The table lists the mean nearest-neighbour distance and electron affinity of 9 films that contain oxygen, calculated with LDA in VASP 6.6.1.

```
crystal          crystal structure    film  mean nearest-neighbour distance (Å)  electron affinity (eV)
La2O3(0001)                  P-3m1   5.9 Å                                 2.39                   1.944
LaNdO3(11-20)                 P3m1   3.8 Å                                 2.18                   2.489
LaYO3(010)                  P2_1/m   3.7 Å                                 2.16                   1.733
HfO2(001)                   rutile   8.0 Å                                 1.98                   2.320
MgGaInO4(11-20)                R3m   8.3 Å                                 1.94                   4.426
ScTaO4(001)                   P2/c   7.6 Å                                 1.91                   3.881
Mg2ZnO3(10-10)               P-3m1   5.1 Å                                 1.88                   4.138
TaNbO5(100)                 Pmn2_1   5.7 Å                                 1.87                   4.173
LiNbO3(11-20)                  R3c  10.1 Å                                 1.87                   4.201
```

Across the table, the mean nearest-neighbour distance tends to be smaller in crystals whose electron affinity is larger. MgGaInO4(11-20) and Mg2ZnO3(10-10) go against this tendency. The electron affinity of MgGaInO4(11-20) is larger (4.426 eV against 4.138 eV), yet its mean nearest-neighbour distance is larger: 1.94 Å against 1.88 Å.